We calculated the change in volume per atom and distance to the site's neighbours of 17 point defects in crystals that contain tellurium with PBEsol. The calculations used GPAW. The table gives the results.

```
crystal,crystal structure,defect,change in volume (%),mean distance to neighbours (Å)
Te4Se5,P1,25% I,4.6,3.10
CdTe,zinc blende,"Sn-doped, cell of 32 atoms",2.0,3.02
Zn2TeSe,P-4m2,"Cd-doped, cell of 32 atoms",1.3,2.69
HgCdTe2,R3m,14.3% In,1.1,2.84
CdPbTeSe,R3m,"Sb-doped, cell of 28 atoms",0.7,3.03
Ga3CuAs2Te2,P-4m2,"S-doped, cell of 32 atoms",0.3,2.49
BeTe,wurtzite,5.56% Bi,0.2,2.47
HgTe,P3_121,"Bi-doped, cell of 24 atoms",-0.1,2.91
Sn3TeSe2,P-3m1,"Bi-doped, cell of 24 atoms",-0.2,3.08
GeSnTeSe,R3m,"Au-doped, cell of 28 atoms",-0.6,2.56
GeSn3Te4,Cm,"6.25% As, +1.2% biaxial strain in the (10-10) plane",-1.0,2.95
Li8TeS3,Pm-3m,"Br-doped, cell of 48 atoms",-1.1,2.73
MnTl2GeTe4,I-42m,"Al-doped, cell of 32 atoms",-1.3,2.64
GeTe,R3m,"Sb-doped, +1.6% biaxial strain in the (0001) plane, cell of 32 atoms",-1.3,2.92
Li3TlTe3,Pm-3m,"Cd-doped, cell of 28 atoms",-1.4,2.89
Cs2Te5,Cmcm,12.5% Ba,-2.3,3.78
CdPbTe2,R-3m,25% Al,-3.5,2.95
```

The distance to the site's neighbours ranges from 2.47 Å for BeTe with 5.56% Bi to 3.78 Å for Cs2Te5 with 12.5% Ba. We find no clear link between distance to the site's neighbours and change in volume per atom in these crystals.